### Density and mean nearest-neighbour distance computed for crystals of space group Immm

The table below lists the density and mean nearest-neighbour distance of 10 crystals of space group Immm, calculated with CHGNet 0.3.0 in the chgnet package. Unlike the other columns, the mean atomic mass is determined by the formula alone and is not a result of the calculations.

```
crystal    density (g/cm³)  mean atomic mass (u)  mean nearest-neighbour distance (Å)
Li2PdO2                4.7                  30.5                                 1.99
VSn3O8                 6.2                  44.6                                 2.02
Hf3TiO8                8.1                  59.3                                 2.03
BaSrCu6O8              5.3                  45.9                                 2.04
Ca2Ni3O5               4.8                  33.6                                 2.06
Ti5CN4                 5.3                  30.7                                 2.12
Ce2ZrO6                6.7                  51.9                                 2.27
Zr3CN2                 6.9                  52.3                                 2.31
CoNi2Si6               4.8                  38.3                                 2.32
TiAl4                  3.2                  31.2                                 2.75
```

We find no systematic dependence of the density on the mean nearest-neighbour distance among these crystals. The mean nearest-neighbour distance ranges from 1.99 Å for Li2PdO2 to 2.75 Å for TiAl4.